For 8 films that contain zirconium, we calculated the work function and surface energy with PBEsol, using VASP 6.6.1. The results are given below.

```
crystal        crystal structure    film  work function (eV)  surface energy (J/m²)
ZrCu2P2(0001)              P-3m1  18.2 Å               4.606                   0.79
ZrAlC2(110)               P4/mmm   9.1 Å               4.214                   1.26
ZrGeSb(101)               P4/nmm  10.4 Å               4.598                   1.35
ZrH(101)                P4_2/mmc   8.1 Å               3.983                   1.69
ZrTi3(0001)             P6_3/mmc   7.0 Å               4.421                   2.02
Zr2Ti3N5(001)               C2/m   9.8 Å               2.247                   2.14
ZrTiN2(11-20)               R-3m   9.3 Å               2.781                   2.78
Zr4CN3(010)                 C2/m   4.8 Å               3.492                   2.91
```

Values of the surface energy lie between 0.79 J/m², for ZrCu2P2(0001), and 2.91 J/m², for Zr4CN3(010). Crystals with a larger work function tend to have a lower surface energy. The trend does not hold for Zr4CN3(010) and Zr2Ti3N5(001). Although the work function of Zr4CN3(010) is larger (3.492 eV compared with 2.247 eV), its surface energy is higher, at 2.91 J/m² against 2.14 J/m². For the 3 crystals that contain nitrogen, the mean surface energy is 2.61 J/m². The remaining crystals average 1.42 J/m².